# Longitudinal speed of sound and mean nearest-neighbour distance of crystals that contain molybdenum

Calculated values of longitudinal speed of sound and mean nearest-neighbour distance are reported here for 9 crystals that contain molybdenum. They were obtained with the unnamed code at the r2SCAN level.

| crystal | structure | longitudinal speed of sound (km/s) | mean nearest-neighbour distance (Å) |
|---|---|---|---|
| ZrNbMo2 | Heusler | 5.074 | 2.8329 |
| NbMo | Cmmm | 5.812 | 2.7680 |
| RuWMo2 | Heusler | 5.708 | 2.7073 |
| MoAs | NiAs type | 6.359 | 2.5529 |
| Mo3Ge | Pm-3n | 6.524 | 2.5402 |
| Ta5Mo3N8 | Amm2 | 6.877 | 2.1871 |
| Ta2VMoC2 | P3m1 | 6.171 | 2.1231 |
| MoO3 | ReO3 type | 9.492 | 1.8948 |
| MoO3 | Cmcm | 6.362 | 1.7646 |

The values of longitudinal speed of sound span the interval between 5.074 km/s, for ZrNbMo2, and 9.492 km/s, for MoO3 (ReO3 type). The longitudinal speed of sound and the mean nearest-neighbour distance are inversely correlated in this set: a higher longitudinal speed of sound is mostly accompanied by a smaller mean nearest-neighbour distance. The trend does not hold for Mo3Ge and Ta2VMoC2. The longitudinal speed of sound is higher for Mo3Ge (6.524 km/s) than for Ta2VMoC2 (6.171 km/s), but the mean nearest-neighbour distance of Mo3Ge, 2.5402 Å, is larger than the 2.1231 Å of Ta2VMoC2. MoAs (6.359 km/s) and MoO3 (Cmcm) (6.362 km/s) differ little in longitudinal speed of sound. Their mean nearest-neighbour distances, 2.5529 Å and 1.7646 Å, are however clearly distinct.